**Table of mean nearest-neighbour distance and band gap for crystals that contain oxygen**

For 6 crystals that contain oxygen I computed the mean nearest-neighbour distance and band gap using rSCAN as implemented in VASP 6.6.1. The values are collected below.

| crystal | structure | mean nearest-neighbour distance (Å) | band gap (eV) |
|---|---|---|---|
| Ba3Zr2TiO9 | P-3m1 | 2.2064 | 2.965 |
| MgV2O6 | C2/m | 1.7355 | 2.925 |
| SnO2 | rutile | 2.0560 | 1.732 |
| Cu2O | Pn-3m | 1.8417 | 0.765 |
| ZrNb2Pb3O9 | P4/mmm | 2.2096 | 0.000 |
| LiCoO2 | P4/mmm | 1.8806 | 0.000 |

Knowing the mean nearest-neighbour distance of a crystal in this table tells me little about its band gap. I note that Ba3Zr2TiO9 and ZrNb2Pb3O9 share nearly the same mean nearest-neighbour distance (2.2064 Å, 2.2096 Å) but differ clearly in band gap (2.965 eV, 0.000 eV).